# Table of volume per atom and maximum atomic spin moment for crystals of four elements

The data cover 12 crystals of four elements. Their volume per atom and maximum atomic spin moment were computed in VASP at the PBEsol level.

| crystal | structure | volume per atom (Å³) | max. spin moment of an atom (μB) |
|---|---|---|---|
| CaMn2AsP | I4mm | 15.62 | 1.56 |
| HfCrCN | Cm | 10.17 | 2.02 |
| Sc3AlFe2O9 | Cmmm | 9.63 | 1.07 |
| CaVPbO4 | I4mm | 12.54 | 0.80 |
| ZrTi2NbO8 | I-4m2 | 11.88 | 0.45 |
| Rb2HgMoF6 | Fm-3m | 22.09 | 1.67 |
| LaSmCu2Rh2 | Imm2 | 17.26 | 5.41 |
| MgZnFe2F10 | C2 | 12.40 | 4.16 |
| V2RuBiO6 | R3 | 10.92 | 1.20 |
| La3YFe4O12 | Im-3m | 10.88 | 2.44 |
| Mg14MnCuO16 | P4/mmm | 9.40 | 4.05 |
| Ba2NiMoSe6 | Fm-3m | 23.90 | 0.57 |

The maximum atomic spin moment and the volume per atom show no clear relation in this table. The largest value of the maximum atomic spin moment is 5.41 μB, for LaSmCu2Rh2. The smallest is 0.45 μB, for ZrTi2NbO8.